The effective electron mass and Debye temperature of crystals that contain tellurium from calculation

The following table reports calculated values of the effective electron mass and Debye temperature for 17 crystals that contain tellurium, obtained at the PBEsol level in the unnamed plane-wave code.

```
crystal	structure	electron mass (mₑ)	elastic Debye temperature (K)
ZnCd2HgTe4	Cm	0.031	165
In4Te3S3	P1	0.130	167
ZnCd3Te4	P3m1	0.065	169
Mg2ZnCdTe4	Pm	0.133	179
ZnCd2Te3	C2	0.063	179
In2TeS2	Cc	0.129	179
MgZnCd2Te3Se	P1	0.095	185
In2TeS	Pmn2_1	0.177	188
Zn3In3As2PTe3	Cm	0.034	235
Zn6Te3SeS2	P31m	0.110	258
Zn4TeSe2S	I-42m	0.105	274
Mg4TeS3	Pm	0.229	275
Mg2TeSe	P-6m2	0.322	280
Mg8TeSeS6	Pm	0.233	291
GaBiTeO6	P312	0.506	425
WTeO6	R32	0.479	530
TeSeO6	R-3	0.444	652
```

The largest effective electron mass in the set belongs to GaBiTeO6 (0.506 mₑ), and the smallest to ZnCd2HgTe4 (0.031 mₑ). In most of these crystals a larger effective electron mass is matched by a higher Debye temperature, although this holds as a tendency rather than a rule. One departure from the trend concerns In4Te3S3 and Zn3In3As2PTe3. Although the effective electron mass of In4Te3S3 is larger, at 0.130 mₑ compared with 0.034 mₑ, its Debye temperature is lower, 167 K against 235 K. Another case runs against the tendency. Although the effective electron mass of Mg2ZnCdTe4 (0.133 mₑ) is larger than that of Zn4TeSe2S (0.105 mₑ), its Debye temperature, at 179 K, is lower than the 274 K found for Zn4TeSe2S. The 3 crystals that contain oxygen have a mean effective electron mass of 0.476 mₑ, compared with 0.133 mₑ for the remainder.